### Band gaps of crystals that contain oxygen

Listed: band gaps of 15 crystals that contain oxygen, computed with PBE+U in VASP 6.6.1. A separate PBEsol relaxation preceded these calculations. Mean atomic masses are taken from the formulas, not from the calculations.

| crystal | structure | mean atomic mass (u) | band gap (eV) |
|---|---|---|---|
| HfTi2NbO8 | Cmm2 | 41 | 0.000 |
| TiPO4 | Cmcm | 24 | 0.000 |
| In3Cu5O4 | C2/m | 61 | 0.000 |
| InCu3O2 | R-3m | 56 | 0.000 |
| Cr2SeO | R-3m | 50 | 0.000 |
| Cd2SeO | R-3m | 80 | 0.000 |
| Ge3PbO8 | Cmmm | 46 | 0.341 |
| BiFeO3 | R3m | 63 | 0.631 |
| ZrHfTiNbO8 | Pm | 45 | 0.686 |
| Li2NbVO6 | R-3 | 25 | 1.600 |
| ScIn3O6 | R3 | 49 | 2.265 |
| TiO2 | P4_2/nmc | 27 | 2.881 |
| Mg3ZnO4 | Pmmm | 25 | 3.483 |
| BaSrHf2O6 | Amm2 | 68 | 3.685 |
| HfO2 | P4_2/nmc | 70 | 4.650 |

The band gap and the mean atomic mass vary independently of each other in this set, as far as can be seen.